### Computed densities for a set of crystals that contain cobalt

The densities given here for 8 crystals that contain cobalt were obtained by calculation, with MACE-MPA-0 as the method and MACE as the code. Unlike the other columns, the mean atomic mass comes from the formula of each crystal rather than from the calculations.

```
crystal             mean atomic mass (u)  density (g/cm³)
Mg4CoO5 (Immm)                      23.6             4.00
CoNiAsP (Pmm2)                      55.9             7.05
Co8SiGe3 (Imm2)                     59.8             8.66
CoCu3 (P4/mmm)                      62.4             8.82
FeCo3Ni3Ru (P-4m2)                  63.7             9.19
Co5AgPd (P2_1/m)                    72.7             9.46
CoMo2 (Fmmm)                        83.6             9.97
CoCu2Ag2Rh3 (P1)                    88.8            10.31
```

The order of the crystals by density matches their order by mean atomic mass entry for entry. Among all entries, CoCu2Ag2Rh3 shows the highest density and Mg4CoO5 the lowest density, with values of 10.31 g/cm³ and 4.00 g/cm³ respectively. Calculations of this kind do not show whether all of these crystals can be made, and some of them exist only on paper.